# Mean nearest-neighbour distance, minimum optical phonon frequency and maximum zone-centre phonon frequency without LO shift for a set of crystals that contain gold

The table below lists the mean nearest-neighbour distance, minimum optical phonon frequency and maximum zone-centre phonon frequency without LO shift of 6 crystals that contain gold, calculated with PBE+D3 in CP2K.

| crystal | structure | mean nearest-neighbour distance (Å) | min. optical phonon at Γ (cm⁻¹) | max. phonon at Γ, no LO shift (cm⁻¹) |
|---|---|---|---|---|
| Li7Au2N3 | R-3m | 2.0260 | -210.32 | 795.70 |
| BaAu2Se2 | I4/mmm | 2.9126 | -63.88 | 146.93 |
| Cs2InAuBr6 | Fm-3m | 3.0108 | 28.72 | 150.38 |
| AuSbSeS | R3m | 2.4350 | 34.29 | 379.16 |
| SrAuSi3 | I4mm | 2.6533 | 103.82 | 361.83 |
| Li3Au | Fm-3m | 2.6382 | 204.38 | 415.70 |

- The largest mean nearest-neighbour distance belongs to Cs2InAuBr6, at 3.0108 Å. The smallest belongs to Li7Au2N3, at 2.0260 Å.
- As a rule, the maximum zone-centre phonon frequency without LO shift tends to be lower where the mean nearest-neighbour distance is larger.
- Against the tendency, the maximum zone-centre phonon frequency without LO shift of Cs2InAuBr6 is higher than that of BaAu2Se2 (150.38 cm⁻¹ against 146.93 cm⁻¹), even though Cs2InAuBr6 has the larger mean nearest-neighbour distance (3.0108 Å against 2.9126 Å).

Newcomers sometimes read a negative entry in the phonon frequency table as an error. It is not. A negative value stands for an imaginary frequency, and that tells us the structure is not stable as given.